## Computed minimum direct gap and layer spacing for sheets that contain sulfur

Each row of the table is one of 10 sheets that contain sulfur, and the columns give the minimum direct gap and layer spacing. These values were obtained by calculation with rVV10 in the unnamed plane-wave code.

| crystal | form | minimum direct gap (eV) | layer spacing (Å) |
|---|---|---|---|
| Th2SeS5 | 2 layers | 1.76 | 9.358 |
| ZrS3 | 2 layers | 1.24 | 9.001 |
| GaInS2 | 2 layers | 1.18 | 8.008 |
| GaS | 2 layers | 1.64 | 7.753 |
| AgBP2S6 | 2 layers | 1.16 | 6.395 |
| Mo2SeS3 | 2 layers | 1.11 | 6.328 |
| PtMoSeS3 | 2 layers | 0.29 | 6.327 |
| Hf2TiSe4S2 | 2 layers | 0.21 | 6.069 |
| PtGeSe2S2 | 2 layers | 1.10 | 5.580 |
| SbS2 | 4 layers | 0.96 | 5.231 |

Scanning the minimum direct gap column, you will find the largest value for Th2SeS5, at 1.76 eV, and the smallest for Hf2TiSe4S2, at 0.21 eV. There is a tendency here, though not a strict law. A larger layer spacing generally goes with a larger minimum direct gap. PtMoSeS3 and PtGeSe2S2 run against this tendency. PtMoSeS3 has the larger layer spacing of the two (6.327 Å and 5.580 Å), while its minimum direct gap is smaller (0.29 eV and 1.10 eV). The same kind of deviation appears for Hf2TiSe4S2 and SbS2. Although Hf2TiSe4S2 has the larger layer spacing of the two (6.069 Å versus 5.231 Å), its minimum direct gap is smaller: 0.21 eV for Hf2TiSe4S2 and 0.96 eV for SbS2. Even with nearly equal layer spacing, at 6.395 Å for AgBP2S6 and 6.327 Å for PtMoSeS3, the two crystals differ clearly in minimum direct gap, which is 1.16 eV and 0.29 eV.